### Overview of the calculated mean nearest-neighbour distance and density of crystals of space group Pm

For 16 crystals of space group Pm, the mean nearest-neighbour distance and density were calculated with PBEsol using GPAW, and the results are given in the table. The mean atomic mass is not a result of the calculations but follows directly from the chemical formula.

\begin{tabular}{lrrr}
\hline
crystal & mean atomic mass (u) & mean nearest-neighbour distance (Å) & density (g/cm³) \\
\hline
Ni2PdPtGe4 & 88.68 & 2.394 & 10.113 \\
NiPt3Si2Ge2 & 105.67 & 2.413 & 11.839 \\
Si3Ge2SnC2 & 46.53 & 2.082 & 4.977 \\
ZrTa3Si3Ge & 98.87 & 2.525 & 10.363 \\
Si9Ge7 & 47.57 & 2.377 & 3.713 \\
Ni3PdSi2Ge2 & 60.49 & 2.330 & 7.609 \\
ZrCu2PbSe4 & 92.67 & 2.485 & 6.975 \\
Ag2H2SeO & 52.12 & 1.566 & 5.912 \\
Al10Sb5As2P3 & 56.07 & 2.475 & 3.722 \\
Si5Ge5Pb2 & 76.50 & 2.442 & 5.253 \\
Ta3NbSe6 & 110.96 & 2.563 & 9.510 \\
Ga3AlN4 & 36.52 & 1.934 & 5.267 \\
ZrWO5 & 50.72 & 1.889 & 6.189 \\
Sn2TeS & 99.27 & 2.759 & 5.684 \\
Sn2TeSeS2 & 84.69 & 2.670 & 5.484 \\
Pt2TeSeS2 & 110.14 & 2.480 & 9.473 \\
\hline
\end{tabular}

In most cases, the mean nearest-neighbour distance is larger where the mean atomic mass is higher. An exception to this tendency is provided by NiPt3Si2Ge2 and Sn2TeSeS2: NiPt3Si2Ge2 has the higher mean atomic mass of the two (105.67 u against 84.69 u), yet its mean nearest-neighbour distance (2.413 Å) is smaller than that of Sn2TeSeS2 (2.670 Å). The tendency is also broken by Ni2PdPtGe4 and Al10Sb5As2P3. The mean atomic mass of Ni2PdPtGe4 (88.68 u) is higher than that of Al10Sb5As2P3 (56.07 u), but the mean nearest-neighbour distance of Ni2PdPtGe4 (2.394 Å) is smaller than the 2.475 Å reported for Al10Sb5As2P3. Values of the mean nearest-neighbour distance range from 1.566 Å for Ag2H2SeO to 2.759 Å for Sn2TeS.